## Calculated formation energy, shear modulus and Poisson's ratio of crystals of space group P-31m

For 16 crystals of space group P-31m, the formation energy, shear modulus and Poisson's ratio were calculated with MACE-MPA-0 using MACE and are given below.

```
crystal         formation energy (eV/atom)  shear modulus (GPa)  Poisson's ratio
BaNb2O6                             −2.930                 34.8           0.3153
Li3AlGa2O6                          −2.273                 55.9           0.3055
ScGaCu2O4                           −1.959                 47.2           0.3402
Sc2GaIn3Cu6O12                      −1.698                 40.3           0.3570
AlInAg2O4                           −1.608                 53.0           0.3230
ScGa2In3Cu6O12                      −1.510                 43.2           0.3502
LiAlPb2O6                           −1.505                 61.1           0.3006
LiGaPb2O6                           −1.258                 54.5           0.3159
LiInPb2O6                           −1.257                 52.3           0.3058
HgAs2O6                             −1.184                 39.1           0.3636
Zr10SiSb6As                         −0.831                 73.4           0.2578
TiCr2Mo3N6                          −0.648                194.4           0.2952
Cr2N                                −0.423                110.7           0.3167
Mn2N                                −0.366                 81.6           0.1825
NiAuSn2                             −0.173                 29.0           0.3492
Ni2Ir7                               0.028                173.8           0.2885
```

- With 0.3636, the Poisson's ratio of HgAs2O6 is the highest in the table. That of Mn2N, 0.1825, is the lowest.
- Crystals with a higher shear modulus tend to have a lower Poisson's ratio.
- An exception is formed by ScGaCu2O4 and BaNb2O6: ScGaCu2O4 has the higher shear modulus (47.2 GPa against 34.8 GPa), yet its Poisson's ratio is higher (0.3402 against 0.3153).
- Cr2N and Li3AlGa2O6 constitute a further case that runs counter to the tendency. The shear modulus is higher for Cr2N, at 110.7 GPa versus 55.9 GPa, whereas the Poisson's ratio is higher for Cr2N (0.3167) than for Li3AlGa2O6 (0.3055).
- For the 3 crystals that contain nitrogen, the mean Poisson's ratio amounts to 0.2648. For all others it is 0.3210.